I calculated net spin moment per atom and Drude plasma energy for 9 crystals of the CsCl type with PBE, using Quantum ESPRESSO. The results are collected in the table below.

```
crystal  net moment per atom (μB)  Drude plasma energy (eV)
CoSi                          0.3                     5.491
BeCo                          0.2                     6.980
FePd                          1.7                     5.952
VRu                           0.3                     6.154
FeMo                          1.0                     5.650
ZrV                           1.1                     5.339
FeCo                          2.3                     6.549
GaCo                          0.0                     4.149
VFe                           0.4                     5.375
```

No clear connection between the net spin moment per atom and the Drude plasma energy shows up in these results.